Films that contain molybdenum: work function and density of states near the Fermi level

The work function and density of states near the Fermi level shown here were calculated for 12 films that contain molybdenum with SIESTA at the PBE level. Structure relaxation had been done beforehand with PBEsol.

```
crystal          crystal structure                    film  work function (eV)  DOS within 0.2 eV of the Fermi level (states/eV per atom)
MnMo(010)                     Cmmm                   8.5 Å                4.23                                                      1.078
MoGe(001)                    P2_13                   4.9 Å                4.38                                                      0.508
FeMoSi2(001)                  P2_1                   4.7 Å                3.72                                                      0.866
TaMoSi2Ge2(100)               C2/m                  16.3 Å                4.09                                                      0.471
OsMo(11-20)                WC type                   5.5 Å                4.03                                                      0.919
NiMo3(111)              Cu3Au type                   8.8 Å                4.37                                                      1.246
MnPt6Mo(111)                     –  9 Å, Mo at the surface                5.30                                                      0.765
MoP(11-20)                 WC type                   6.4 Å                4.44                                                      0.759
Mo2C(001)                     Pbcn                  10.4 Å                3.21                                                      0.724
VMoN2(10-10)                 P-3m1                   4.8 Å                4.30                                                      0.532
NbMoN2(11-20)                P-6m2                   8.7 Å                3.81                                                      0.410
TiNi4Mo(110)                  C2/m                   7.5 Å                3.94                                                      0.938
```

Work function and density of states near the Fermi level do not appear to be linked in any clear way here. NiMo3(111) and NbMoN2(11-20) mark the two ends of the range in density of states near the Fermi level, with 1.246 states/eV per atom and 0.410 states/eV per atom.